### Point defects in crystals that contain magnesium: calculated outward shift of the neighbours, defect formation energy, gap between filled and empty levels and maximum shift of a host atom

The outward shift of the neighbours, defect formation energy, gap between filled and empty levels and maximum shift of a host atom of 8 point defects in crystals that contain magnesium were determined by PBEsol calculations in VASP 6.6.1 and are presented below.

<table>
<tr><th>crystal</th><th>crystal structure</th><th>defect</th><th>mean outward shift of neighbours (Å)</th><th>defect formation energy (eV)</th><th>gap between filled and empty levels (eV)</th><th>max. shift of a host atom (Å)</th></tr>
<tr><td>MgGa2GeN4</td><td>Pmm2</td><td>Mg-on-Ge antisite, cell of 32 atoms</td><td>0.139</td><td>1.772</td><td>0.000</td><td>0.168</td></tr>
<tr><td>Mg5CdO6</td><td>C2/m</td><td>Mg vacancy (site 1 of 3), cell of 23 atoms</td><td>0.128</td><td>7.944</td><td>0.000</td><td>0.158</td></tr>
<tr><td>Mg3AsP</td><td>Pmm2</td><td>Mg vacancy (site 1 of 3), cell of 29 atoms</td><td>0.122</td><td>2.492</td><td>0.000</td><td>0.274</td></tr>
<tr><td>NaMgBO3</td><td>C2/c</td><td>Na vacancy, cell of 35 atoms</td><td>0.062</td><td>3.518</td><td>0.000</td><td>0.106</td></tr>
<tr><td>Mg3ZnO4</td><td>R-3m</td><td>Zn-on-Mg antisite (site 2 of 2), cell of 32 atoms</td><td>0.026</td><td>2.837</td><td>3.084</td><td>0.026</td></tr>
<tr><td>Mg3CdO4</td><td>Pm</td><td>O vacancy (site 3 of 4), cell of 31 atoms</td><td>-0.023</td><td>4.542</td><td>1.849</td><td>0.489</td></tr>
<tr><td>MgZn3Se2S2</td><td>Amm2</td><td>S vacancy, cell of 31 atoms</td><td>-0.189</td><td>3.696</td><td>1.838</td><td>0.648</td></tr>
<tr><td>Mg2ZnCdS4</td><td>R3m</td><td>S vacancy (next to 3 Mg and 1 Zn), cell of 31 atoms</td><td>-0.244</td><td>3.900</td><td>1.458</td><td>0.522</td></tr>
</table>

The largest outward shift of the neighbours in the table, 0.139 Å, belongs to the Mg-on-Ge antisite in MgGa2GeN4, and the smallest, -0.244 Å, to the S vacancy in Mg2ZnCdS4. Crystals with a larger gap between filled and empty levels tend to have a smaller outward shift of the neighbours. One departure from the trend concerns the Zn-on-Mg antisite in Mg3ZnO4 and the S vacancy in Mg2ZnCdS4: the gap between filled and empty levels of the Zn-on-Mg antisite in Mg3ZnO4 is larger (3.084 eV versus 1.458 eV), yet its outward shift of the neighbours (0.026 Å) is larger than that of the S vacancy in Mg2ZnCdS4 (-0.244 Å). Although the O vacancy in Mg3CdO4 and the S vacancy in MgZn3Se2S2 have nearly the same gap between filled and empty levels (1.849 eV and 1.838 eV), their outward shift of the neighbours differs clearly, at -0.023 Å and -0.189 Å.

The energies listed correspond to neutral defects, with the pure elements serving as the reservoir for exchanged atoms.